**The Fermi velocity and lattice parameter a of crystals with the rock-salt structure**

Calculations with TM in VASP provided the Fermi velocity and lattice parameter a of 6 crystals with the rock-salt structure, which are listed in the table below.

```
crystal	mean Fermi velocity (×10⁵ m/s)	a (Å)
SnSb	13.950	6.05
ZnTe	6.359	5.65
ZnSe	4.444	5.28
ZnS	3.019	5.04
LiO	2.501	4.00
CdO	2.190	4.72
```

Of all entries, SnSb shows the highest Fermi velocity and CdO the lowest, with values of 13.950 ×10⁵ m/s and 2.190 ×10⁵ m/s. In general, a higher Fermi velocity goes with a larger lattice parameter a, although the trend is not strict. One counterexample is LiO, whose Fermi velocity of 2.501 ×10⁵ m/s is higher than that of CdO (2.190 ×10⁵ m/s). Its lattice parameter a of 4.00 Å is nevertheless smaller than the 4.72 Å found for CdO. In the series ZnS 3.019 ×10⁵ m/s, ZnSe 4.444 ×10⁵ m/s, ZnTe 6.359 ×10⁵ m/s, one element is replaced by the next heavier member of its group, and the Fermi velocity rises at each step.